# Density and elastic constant C12 of crystals of space group I-4m2

The density and elastic constant C12 given here for 8 crystals of space group I-4m2 were obtained by calculation, with LDA as the method and VASP as the code. The calculations say nothing about whether each of these crystals can be made, and a number of them exist only on paper.

| crystal | density (g/cm³) | C12 (GPa) |
|---|---|---|
| In3AsP2 | 5.2 | 31.16 |
| Al3AsP2 | 2.9 | 36.02 |
| TiSi2C3 | 3.5 | 52.43 |
| LuTaSi2O8 | 7.0 | 72.51 |
| TaSi2C3 | 6.6 | 78.50 |
| ScTaSi2O8 | 5.6 | 88.40 |
| TiWO4 | 7.7 | 101.46 |
| Hf2SiSnO8 | 7.5 | 128.22 |

Among all entries, TiWO4 shows the highest density and Al3AsP2 the lowest density, with values of 7.7 g/cm³ and 2.9 g/cm³ respectively. As a broad tendency, the crystals with a higher density are also the ones with a higher elastic constant C12, though not in every case. A counterexample appears with LuTaSi2O8 and ScTaSi2O8: with 7.0 g/cm³ against 5.6 g/cm³, LuTaSi2O8 has the higher density, and still its elastic constant C12 is lower, at 72.51 GPa compared with 88.40 GPa.